### Crystals of two elements: calculated shear modulus, elastic constant C44 and bulk modulus

For 11 crystals of two elements we calculated the shear modulus, elastic constant C44 and bulk modulus with PET-MAD-S 1.6, using UPET. The results are collected in the table below.

| crystal | shear modulus (GPa) | C44 (GPa) | bulk modulus (GPa) |
|---|---|---|---|
| TaN (WC type) | 222 | 205.8 | 261.4 |
| SiC (R3m) | 172 | 148.8 | 205.6 |
| Ge3N4 (P31c) | 97 | 91.5 | 179.8 |
| V2Ga (I4/mmm) | 56 | 84.4 | 150.4 |
| AlRu (P2_13) | 82 | 80.9 | 186.2 |
| ZrAg (P4/nmm) | 42 | 62.9 | 100.4 |
| Ti3S4 (P6_3/m) | 50 | 62.9 | 70.8 |
| Li3Zn (Fm-3m) | 7 | 17.6 | 23.0 |
| LuSe (rock salt) | 33 | 13.2 | 86.5 |
| AlSb (rock salt) | 22 | 10.2 | 57.3 |
| SrLa (WC type) | 9 | 9.0 | 15.8 |

The highest elastic constant C44 in the table belongs to TaN, and the lowest elastic constant C44 belongs to SrLa. Sorting by shear modulus and by elastic constant C44 gives broadly similar orders, since crystals with a higher shear modulus tend to have a higher elastic constant C44. A counterexample: AlSb (shear modulus 22 GPa, elastic constant C44 10.2 GPa) and Li3Zn (shear modulus 7 GPa, elastic constant C44 17.6 GPa). The shear modulus of AlSb is higher, yet its elastic constant C44 is lower.